**Formation energy, transverse speed of sound and Poisson's ratio of crystals of space group Pm**

For 7 crystals of space group Pm I computed formation energy, transverse speed of sound and Poisson's ratio at the r2SCAN level in GPAW. The table gives the values.

| crystal | formation energy (eV/atom) | transverse speed of sound (km/s) | Poisson's ratio |
|---|---|---|---|
| Al3GaSb4 | -0.2589 | 2.69 | 0.25 |
| Al3GaSb2As2 | -0.3886 | 2.94 | 0.26 |
| Al4AsP3 | -0.7147 | 4.22 | 0.27 |
| In4AsP3 | -0.3794 | 2.57 | 0.29 |
| ZnCd3Te2SeS | -0.6082 | 1.75 | 0.34 |
| Cd4Te2SeS | -0.6396 | 1.67 | 0.35 |
| Cd4TeSeS2 | -0.7208 | 1.74 | 0.36 |

Of all the crystals, Al4AsP3 has the highest transverse speed of sound, at 4.22 km/s, and Cd4Te2SeS has the lowest, at 1.67 km/s. The Poisson's ratio and the transverse speed of sound tend to move in opposite directions: a higher Poisson's ratio usually comes with a lower transverse speed of sound.

Al4AsP3 and Al3GaSb4 are an exception. Al4AsP3 has the higher Poisson's ratio (0.27 against 0.25). Yet its transverse speed of sound is higher, at 4.22 km/s against 2.69 km/s. For the 3 crystals that contain sulfur, the transverse speed of sound averages 1.72 km/s. For all other crystals in the table it averages 3.10 km/s.